## Table of effective hole mass, band gap and effective electron mass: crystals that contain lithium

This table collects 9 crystals that contain lithium. Their effective hole mass, band gap and effective electron mass were calculated with FLEUR at the LDA level. The geometries going into these calculations come from a prior relaxation with r2SCAN. No calculation was needed for the mean atomic mass, because it is set by the formula of each crystal.

| crystal | structure | hole mass (mₑ) | band gap (eV) | electron mass (mₑ) | mean atomic mass (u) |
|---|---|---|---|---|---|
| LiLuRhSb | F-43m | 0.263 | 0.547 | 3.67 | 101.6 |
| LiYRhSb | F-43m | 0.297 | 0.757 | 0.37 | 80.1 |
| LiScRhSb | F-43m | 0.371 | 0.897 | 0.48 | 69.1 |
| CaLiBr3 | cubic perovskite | 1.386 | 2.834 | 0.44 | 57.3 |
| Li3Sb | Fm-3m | 0.281 | 0.732 | 0.37 | 35.6 |
| LiCuCl2 | R-3m | 1.704 | 1.770 | 0.37 | 35.3 |
| LiYO2 | P6_3/mmc | 1.310 | 3.299 | 0.49 | 32.0 |
| Li6SbAs | P4/nmm | 0.312 | 0.881 | 0.40 | 29.8 |
| Li6SbAs | P4/mmm | 0.304 | 0.814 | 0.34 | 29.8 |

The band gap spans from 0.547 eV for LiLuRhSb up to 3.299 eV for LiYO2. Crystals with a larger band gap tend to have a larger effective hole mass as well, though not in every case.

The trend does not hold for LiYO2 and LiCuCl2. LiYO2 has a larger band gap than LiCuCl2 (3.299 eV and 1.770 eV). Its effective hole mass of 1.310 mₑ is still smaller than the 1.704 mₑ of LiCuCl2. Of the crystals in the table, 6 contain antimony. Their mean band gap is 0.771 eV, while the rest average 2.634 eV. With LDA, calculated band gaps usually come out smaller than those from measurements.